The table below holds the elastic constant C12, lattice parameter a, elastic constant C33 and elastic constant C13 of 12 crystals of space group R-3m, obtained from optB88-vdW calculations performed in SIESTA.

| crystal | C12 (GPa) | a (Å) | C33 (GPa) | C13 (GPa) |
|---|---|---|---|---|
| ZnSiN2 | 111.49 | 2.8589 | 447 | 70.3 |
| ZnGeN2 | 107.48 | 3.0094 | 420 | 84.9 |
| YGaN2 | 128.12 | 3.3262 | 330 | 89.0 |
| Mg3ZnO4 | 80.32 | 3.0242 | 313 | 64.1 |
| BaSrF4 | 58.54 | 4.2338 | 117 | 56.0 |
| SrPbF4 | 59.66 | 4.1469 | 116 | 62.9 |
| Ge2SeS | 23.67 | 3.9865 | 99 | 37.9 |
| Sr2NF | 35.21 | 3.7675 | 93 | 35.5 |
| Cd | 40.55 | 3.2670 | 85 | 49.0 |
| FeCl2 | 24.55 | 3.5197 | 37 | 15.6 |
| CoCl2 | 32.09 | 3.5142 | 36 | 13.2 |
| HgCl2 | 24.44 | 3.9642 | 28 | 15.1 |

YGaN2 has the highest elastic constant C12 in the table at 128.12 GPa, while Ge2SeS has the lowest at 23.67 GPa. In most cases, the elastic constant C12 is higher where the elastic constant C13 is higher.

The trend does not hold for Ge2SeS and CoCl2. Although the elastic constant C13 of Ge2SeS is higher (37.9 GPa versus 13.2 GPa), its elastic constant C12, 23.67 GPa, is lower than that of CoCl2, 32.09 GPa. For the 4 crystals that contain nitrogen, the elastic constant C12 averages 95.58 GPa, compared with 42.98 GPa for the rest.